Results for work function, net spin moment per atom and density of states near the Fermi level of films with (110) faces

For 15 films with (110) faces, the work function, net spin moment per atom and density of states near the Fermi level were calculated with PBEsol using SIESTA 5.4.2, and the values are given below. The structures used here had been relaxed beforehand with PBE.

| crystal | crystal structure | film | work function (eV) | net moment per atom (μB) | DOS within 0.2 eV of the Fermi level (states/eV per atom) |
|---|---|---|---|---|---|
| MnPtSb(110) | half-Heusler | 11.0 Å | 4.446 | 1.37 | 0.421 |
| CoNiSi(110) | half-Heusler | 7.6 Å | 4.291 | 0.28 | 1.131 |
| Fe3Co2Ni(110) | P4/mmm | 6.1 Å | 4.752 | 2.15 | 0.751 |
| VAu4(110) | I4/m | 4.6 Å | 5.006 | 0.49 | 0.933 |
| FeNi(110) | P4/mmm | 5.3 Å | 4.452 | 1.75 | 1.015 |
| Al6Co5Ni5Cu4(110) | – | 10 Å, Cu at the surface | 4.656 | 0.15 | 0.757 |
| AlCoCu(110) | half-Heusler | 3.9 Å | 4.140 | 0.35 | 1.026 |
| Fe2CoNi(110) | Pmmm | 4.1 Å | 4.714 | 2.06 | 1.046 |
| CoNi3B2(110) | Fmm2 | 5.4 Å | 4.644 | 0.15 | 1.000 |
| AlFe(110) | CsCl type | 6.1 Å | 4.609 | 0.83 | 1.281 |
| MnGaFePt(110) | F-43m | 8.5 Å | 4.593 | 1.51 | 1.104 |
| Ni(110) | fcc | 8.7 Å | 4.215 | 0.69 | 1.942 |
| Ta2CoMo(110) | Heusler | 8.9 Å | 4.293 | 0.12 | 0.865 |
| Mn2ZnAl(110) | P4/mmm | 5.8 Å | 4.114 | 1.55 | 0.750 |
| BeCo(110) | CsCl type | 5.5 Å | 4.977 | 0.37 | 1.121 |

No clear relation between the work function and the net spin moment per atom is seen in this table. The largest net spin moment per atom in the table is found for Fe3Co2Ni(110) (2.15 μB), the smallest for Ta2CoMo(110) (0.12 μB).

The mean net spin moment per atom is 1.66 μB for the 5 crystals that contain iron and 0.55 μB for all others. The work function of AlCoCu(110), 4.140 eV, is close to that of Mn2ZnAl(110), 4.114 eV. The net spin moment per atom, however, is 0.35 μB for AlCoCu(110) and 1.55 μB for Mn2ZnAl(110).